# Calculated band gaps of crystals that contain boron

Here we have calculated the band gaps for 6 crystals that contain boron, using LDA as the method and Elk 10.4.9 as the program, and collected the results in a table. Before these calculations, the crystal structures had already been relaxed with a different method, r2SCAN+rVV10. We should keep in mind that the mean atomic mass is fixed by the formula and is therefore not a calculated result.

| crystal | mean atomic mass (u) | band gap (eV) |
|---|---|---|
| BN (R3m) | 12 | 3.92 |
| BN (P-6m2) | 12 | 4.18 |
| B2PN (Amm2) | 17 | 0.34 |
| B2SbN (P-6m2) | 39 | 0.00 |
| BAs (P6_3/mmc) | 43 | 0.00 |
| BSb (P6_3/mmc) | 66 | 0.00 |

There is a clear inverse trend between the mean atomic mass and the band gap. On the whole, the crystals with a higher mean atomic mass show a smaller band gap.